Mean nearest-neighbour distance and band gap of crystals of three elements: calculated values

Calculations with revPBE+D3(BJ) in CP2K gave the mean nearest-neighbour distance and band gap of 7 crystals of three elements, which the table reports. Measured band gaps are usually larger than those from revPBE+D3(BJ).

| crystal | mean nearest-neighbour distance (Å) | band gap (eV) |
|---|---|---|
| AuSbS2 (P4mm) | 2.5188 | 0.000 |
| SbSeS (C2/m) | 2.4797 | 0.554 |
| NaBiSe2 (R-3m) | 2.9453 | 1.160 |
| ZnIn2O4 (spinel) | 2.0884 | 1.252 |
| GaAlP2 (Cm) | 2.3399 | 1.695 |
| ZnGa2O4 (spinel) | 1.9966 | 2.469 |
| ZnAl2O4 (spinel) | 1.9189 | 4.158 |

Across the table, the mean nearest-neighbour distance mostly decreases as the band gap increases. Compared with AuSbS2, NaBiSe2 has a larger band gap (1.160 eV against 0.000 eV) but a mean nearest-neighbour distance that is larger (2.9453 Å against 2.5188 Å). This pair runs against the tendency. Replacing one element by the next one down its group gives the series ZnAl2O4 1.9189 Å, ZnGa2O4 1.9966 Å, ZnIn2O4 2.0884 Å. The mean nearest-neighbour distance increases at each step. Of all entries, NaBiSe2 has the largest mean nearest-neighbour distance (2.9453 Å) and ZnAl2O4 the smallest mean nearest-neighbour distance (1.9189 Å).